**Sheets that contain sulfur: energy above the bulk and minimum direct gap**

This table summarizes energy above the bulk and minimum direct gap of 8 sheets that contain sulfur, as computed at the LDA level with Quantum ESPRESSO.

```
crystal          form  energy above the bulk (J/m²)  minimum direct gap (eV)
MoSeS    single layer                          0.25                     1.76
SiS2     single layer                          0.15                     1.93
PtSeS        2 layers                          0.44                     0.83
ZrS2     single layer                          0.21                     1.57
PtS2         4 layers                          0.34                     0.95
WS2          4 layers                          0.20                     1.91
ZrSeS        3 layers                          0.23                     1.08
MoS2         3 layers                          0.21                     1.80
```

Where the minimum direct gap is larger, the energy above the bulk is usually lower. Compared with ZrS2, MoSeS has a larger minimum direct gap (1.76 eV versus 1.57 eV) and yet a higher energy above the bulk (0.25 J/m² versus 0.21 J/m²). Among the 3 crystals that contain selenium, the mean energy above the bulk is 0.31 J/m². For all others it is 0.22 J/m². Among all entries, PtSeS has the highest energy above the bulk at 0.44 J/m², while SiS2 has the lowest at 0.15 J/m².